# Films with (110) faces: calculated surface energy, electron affinity, ionisation energy and minimum direct gap

Calculations with r2SCAN in the unnamed code were carried out for 11 films with (110) faces, and the resulting surface energy, electron affinity, ionisation energy and minimum direct gap are collected below.

| crystal | crystal structure | film | surface energy (J/m²) | electron affinity (eV) | ionisation energy (eV) | minimum direct gap (eV) |
|---|---|---|---|---|---|---|
| ZrO2(110) | P2_1/c | 10.9 Å | 1.46 | 1.9 | 6.1 | 4.2 |
| ZnBeTe2(110) | I-42d | 4.1 Å | 0.29 | 2.8 | 5.8 | 3.0 |
| Ba2YNbO6(110) | Fm-3m | 8.9 Å | 1.43 | 2.8 | 5.5 | 2.7 |
| AlAgSe2(110) | I-42d | 6.4 Å | 0.43 | 4.2 | 6.1 | 2.0 |
| HgZnTe2(110) | I-42d | 6.7 Å | 0.25 | 3.8 | 5.3 | 1.5 |
| K2O(110) | antifluorite | 11.2 Å | 0.40 | 1.1 | 2.5 | 1.5 |
| Sr2ZnAsP(110) | Cmc2_1 | 8.2 Å | 0.89 | 1.7 | 3.0 | 1.4 |
| GaAlSb2(110) | I-42d | 13.0 Å | 0.61 | 4.0 | 4.9 | 1.3 |
| In2SbAs(110) | I-42d | 6.7 Å | 0.53 | 4.4 | 4.9 | 0.8 |
| NbN(110) | I4_1md | 17.5 Å | 2.95 | 2.5 | 2.9 | 0.4 |
| NbRuSb(110) | half-Heusler | 8.7 Å | 1.96 | 4.1 | 4.3 | 0.3 |

On the whole, the ionisation energy is higher where the minimum direct gap is larger, although the tendency is not strict. The tendency does not hold for K2O(110) compared with In2SbAs(110). With minimum direct gap values of 1.5 eV and 0.8 eV, their ionisation energies are 2.5 eV and 4.9 eV, so the ionisation energy of K2O(110) is lower.